The table below lists the degree of spin polarisation near the Fermi level, density of states near the Fermi level and maximum atomic spin moment of 14 crystals that contain oxygen, all of which were calculated with PBE in VASP.

```
crystal             degree of spin polarisation (%)  DOS within 0.2 eV of the Fermi level (states/eV per atom)  max. spin moment of an atom (μB)
KScRu2O6 (Amm2)                               17.73                                                      0.633                             0.558
SrCaFe2O4 (I4/mmm)                            67.17                                                      0.473                             2.890
NiO (P6_3/mmc)                                22.30                                                      1.112                             1.334
Cr2AuRuO4 (C2/m)                              63.87                                                      0.507                             2.788
LuFeBiO (P4/nmm)                              19.36                                                      0.252                             2.662
Ba2TiRuO6 (Fm-3m)                             85.81                                                      0.246                             1.348
ScFe2RuO6 (R3)                                77.69                                                      0.428                             3.609
FeAg2O2 (R-3m)                                82.50                                                      0.661                             1.278
MnO (wurtzite)                                87.49                                                      0.075                             4.435
CaNbFePbO6 (F-43m)                             4.98                                                      0.138                             3.970
ZrFePb2O6 (Fm-3m)                             99.99                                                      0.376                             1.623
Ni3O (P6_322)                                 56.70                                                      1.305                             0.775
TiAl2BiO6 (R32)                               99.92                                                      0.330                             0.919
ZrTi2PbO6 (P4/mmm)                            40.48                                                      0.628                             0.411
```

The maximum atomic spin moment of MnO, 4.435 μB, is the largest in the set, whereas that of ZrTi2PbO6, 0.411 μB, is the smallest. As a rule, though not without exceptions, the crystals with a higher density of states near the Fermi level are those with a smaller maximum atomic spin moment.

An exception to the trend appears when SrCaFe2O4 is compared with Ba2TiRuO6. The density of states near the Fermi level of SrCaFe2O4, 0.473 states/eV per atom, is higher than that of Ba2TiRuO6, 0.246 states/eV per atom, and still its maximum atomic spin moment is larger, 2.890 μB against 1.348 μB. The same kind of deviation also occurs for Cr2AuRuO4 relative to TiAl2BiO6, where a higher density of states near the Fermi level (0.507 states/eV per atom versus 0.330 states/eV per atom) is accompanied by a maximum atomic spin moment that is larger (2.788 μB versus 0.919 μB). Averaged over the 3 crystals that contain titanium, the maximum atomic spin moment comes to 0.893 μB, compared with 2.357 μB for the others.